Using VASP with r2SCAN, I obtained surface energy and minimum direct gap for 9 films that contain sulfur. These are listed in the table.

| crystal | crystal structure | film | surface energy (J/m²) | minimum direct gap (eV) |
|---|---|---|---|---|
| YbS(001) | rock salt | 11.3 Å | 0.62 | 2.651 |
| Cd5Se4S(100) | Imm2 | 8.7 Å | 0.37 | 1.847 |
| CaSO4(100) | Cmcm | 10.5 Å | 0.35 | 6.542 |
| CdHgS2(100) | Pmn2_1 | 8.5 Å | 0.30 | 1.709 |
| Na2S(111) | antifluorite | 15.1 Å | 0.30 | 3.015 |
| Pb4Te2SeS(010) | C2/m | 8.8 Å | 0.27 | 1.432 |
| K2S(111) | antifluorite | 4.3 Å | 0.21 | 2.505 |
| Hg2SeS(11-20) | P3m1 | 4.2 Å | 0.14 | 1.595 |
| SnPb4Te2S3(010) | I4mm | 12.5 Å | 0.08 | 0.645 |

As a rule, the minimum direct gap is larger where the surface energy is higher, though not in every case. An exception is Cd5Se4S(100): its surface energy (0.37 J/m²) is higher than that of Na2S(111) (0.30 J/m²), yet its minimum direct gap (1.847 eV) is smaller than that of Na2S(111) (3.015 eV). Comparing YbS(001) with CaSO4(100) gives another exception. YbS(001) has the higher surface energy, 0.62 J/m² compared with 0.35 J/m². Its minimum direct gap, however, is smaller, with 2.651 eV for YbS(001) and 6.542 eV for CaSO4(100).